### Crystals that contain titanium: density and volume per atom

For 12 crystals that contain titanium, the density and volume per atom were calculated with PET-OMAD-S using UPET 0.3.1, and the results are collected in the table below. The mean atomic mass is not a result of the calculations. It follows directly from the chemical formula.

| crystal | density (g/cm³) | volume per atom (Å³) | mean atomic mass (u) |
|---|---|---|---|
| ZrTi2N3 (P2/m) | 6.222 | 10.18 | 38.16 |
| Ti3TaSi3Ge (Pm) | 6.716 | 14.88 | 60.18 |
| ZrTi7N4 (Amm2) | 5.344 | 12.49 | 40.19 |
| Hf3Ti2Ga3 (P6_3/mcm) | 9.853 | 17.70 | 105.05 |
| TiMo3CN (Imm2) | 8.379 | 11.95 | 60.29 |
| ZrTiGe2 (P4/mmm) | 6.411 | 18.41 | 71.09 |
| TiTa2C3 (P-3m1) | 11.634 | 10.60 | 74.30 |
| TiO2 (Pbcn) | 4.365 | 10.13 | 26.62 |
| Ti2CN (P4/mmm) | 5.293 | 9.55 | 30.44 |
| Hf2TiNbN4 (R3m) | 10.806 | 10.64 | 69.22 |
| Ti7MoN8 (P2/m) | 6.029 | 9.35 | 33.94 |
| ZrTiS4 (I-4m2) | 3.519 | 21.02 | 44.56 |

- TiTa2C3 has the highest density in the table, at 11.634 g/cm³, whereas the lowest density belongs to ZrTiS4, at 3.519 g/cm³.
- The density and the mean atomic mass broadly move together. A crystal with a higher density will usually have a higher mean atomic mass, though not always.
- Compare Ti7MoN8 with ZrTiS4: Ti7MoN8 has the higher density (6.029 g/cm³ against 3.519 g/cm³) but the lower mean atomic mass (33.94 u against 44.56 u).
- ZrTiS4 is less dense than Ti7MoN8 even though its atoms are heavier. The reason is its larger volume per atom, 21.02 Å³ against 9.35 Å³, since density is simply mean atomic mass divided by volume per atom.
- TiMo3CN and ZrTiGe2 also go against the trend. The density of TiMo3CN is higher than that of ZrTiGe2 (8.379 g/cm³ and 6.411 g/cm³ respectively), but the mean atomic mass of TiMo3CN, at 60.29 u, is lower than the 71.09 u found for ZrTiGe2.
- Why is ZrTiGe2 less dense than TiMo3CN despite its heavier atoms? Its atoms occupy more room, 18.41 Å³ per atom compared with 11.95 Å³, and density is the mean atomic mass divided by the volume per atom.
- The mean density is 5.374 g/cm³ among the 4 crystals that contain zirconium and 7.884 g/cm³ among the remainder.

These results do not show whether each crystal can be made, and a number of them are purely hypothetical.